## Calculated band gap, density and mean nearest-neighbour distance for crystals with the zinc-blende structure that contain tellurium

The table below lists the band gap, density and mean nearest-neighbour distance of 7 crystals with the zinc-blende structure that contain tellurium, all calculated with r2SCAN+D3(BJ) in GPAW 26.7.0.

| crystal | band gap (eV) | density (g/cm³) | mean nearest-neighbour distance (Å) |
|---|---|---|---|
| MgTe | 3.203 | 3.8 | 2.784 |
| BeTe | 2.325 | 5.1 | 2.433 |
| HgTe | 0.000 | 7.8 | 2.831 |
| ZnTe | 1.944 | 5.8 | 2.624 |
| CdTe | 1.239 | 5.8 | 2.814 |
| GaTe | 0.000 | 4.8 | 2.812 |
| PbTe | 0.681 | 5.9 | 3.135 |

Crystals with a larger band gap mostly have a smaller mean nearest-neighbour distance, though not in every case. PbTe and GaTe go against this. PbTe has the larger band gap of the two (0.681 eV against 0.000 eV), yet its mean nearest-neighbour distance is larger: 3.135 Å against 2.812 Å. The mean nearest-neighbour distance runs from 2.433 Å for BeTe up to 3.135 Å for PbTe. Down one group: ZnTe 2.624 Å, CdTe 2.814 Å, HgTe 2.831 Å. The mean nearest-neighbour distance increases at each step.